**Table of mean nearest-neighbour distance, ionisation energy and band gap for films that contain zinc**

For each of 10 films that contain zinc, the mean nearest-neighbour distance, ionisation energy and band gap were calculated with PBEsol in VASP and entered in the table below.

```
crystal           crystal structure    film  mean nearest-neighbour distance (Å)  ionisation energy (eV)  band gap (eV)
MgZn3CdS5(11-20)                R3m   3.9 Å                                2.278                   6.287          2.736
ZnS(11-20)                      R3m   7.6 Å                                2.262                   6.140          2.628
Mg3ZnO4(110)                 P4/mmm  10.6 Å                                2.098                   4.797          2.431
Mg2Zn2Te3S(010)                  Cm   8.5 Å                                2.479                   5.648          2.232
ZnCd2Te3(010)                  Imm2   6.7 Å                                2.683                   5.123          1.524
ZnCd2SeS2(010)                 Imm2  12.1 Å                                2.395                   5.723          1.428
ZnP2(001)                  P4_12_12  18.4 Å                                2.223                   4.995          1.356
ZnO(001)                  rock salt  10.7 Å                                2.124                   5.150          0.751
NaZnP(100)                   P4/nmm   8.0 Å                                2.561                   3.629          0.692
LuZnCuAs2(11-20)               P3m1   8.1 Å                                2.489                   4.142          0.507
```

The largest band gap belongs to MgZn3CdS5(11-20) (2.736 eV) and the smallest to LuZnCuAs2(11-20) (0.507 eV). The band gap and the ionisation energy broadly go together: crystals whose band gap is larger mostly have a higher ionisation energy. The tendency fails for Mg3ZnO4(110) relative to ZnCd2SeS2(010): the band gap is larger for Mg3ZnO4(110) (2.431 eV, as against 1.428 eV), whereas the ionisation energy is lower (4.797 eV, as against 5.723 eV). Dividing the table by whether the crystals contain magnesium gives a mean band gap of 2.466 eV for the 3 that do and 1.269 eV for those that do not.